# Films that contain oxygen: electron affinity, ionisation energy and minimum direct gap

We calculated electron affinity, ionisation energy and minimum direct gap for 14 films that contain oxygen with PBE0@PBE. GPAW was used for all runs. The results are listed below. Structures were taken from an earlier relaxation with PBE.

| crystal | crystal structure | film | electron affinity (eV) | ionisation energy (eV) | minimum direct gap (eV) |
|---|---|---|---|---|---|
| GaInO3(0001) | R-3 | 14.3 Å | 4.051 | 7.824 | 3.8 |
| GeO2(0001) | P3_121 | 9.6 Å | 3.979 | 10.053 | 6.1 |
| NbBO4(110) | I4_1/amd | 8.9 Å | 4.122 | 9.490 | 5.4 |
| TaNO(001) | P2_1/c | 10.3 Å | 4.228 | 8.040 | 3.9 |
| ZrO2(010) | P2_1/c | 7.9 Å | 0.990 | 5.292 | 4.3 |
| KIO4(001) | I4_1/a | 6.5 Å | 3.999 | 9.491 | 5.5 |
| HfO2(100) | P4_2/nmc | 9.0 Å | 1.149 | 6.623 | 5.7 |
| Ta2O5(010) | Cmmm | 13.1 Å | 3.778 | 7.239 | 4.4 |
| Na2HgO2(110) | I4/mmm | 4.9 Å | 2.122 | 6.455 | 4.4 |
| CaO(110) | rock salt | 3.4 Å | 1.008 | 5.436 | 4.4 |
| SiGeO4(001) | P2_1 | 14.3 Å | 4.655 | 9.921 | 5.3 |
| In2O3(0001) | R-3c | 7.4 Å | 4.620 | 8.176 | 3.6 |
| NaLuO2(001) | I4_1/amd | 7.5 Å | 1.047 | 6.161 | 5.1 |
| Zn2CdO3(010) | Imm2 | 20.4 Å | 5.499 | 7.786 | 2.3 |

GeO2(0001) and ZrO2(010) mark the two ends of the ionisation energy range. The value is 10.053 eV for GeO2(0001) and 5.292 eV for ZrO2(010). In most cases, the crystal with the larger electron affinity also has the higher ionisation energy. An exception: Zn2CdO3(010) has a larger electron affinity than GeO2(0001) (5.499 eV against 3.979 eV), yet its ionisation energy of 7.786 eV is lower than the 10.053 eV of GeO2(0001). GaInO3(0001) and GeO2(0001) are close in electron affinity (4.051 eV, 3.979 eV) but not in ionisation energy (7.824 eV, 10.053 eV).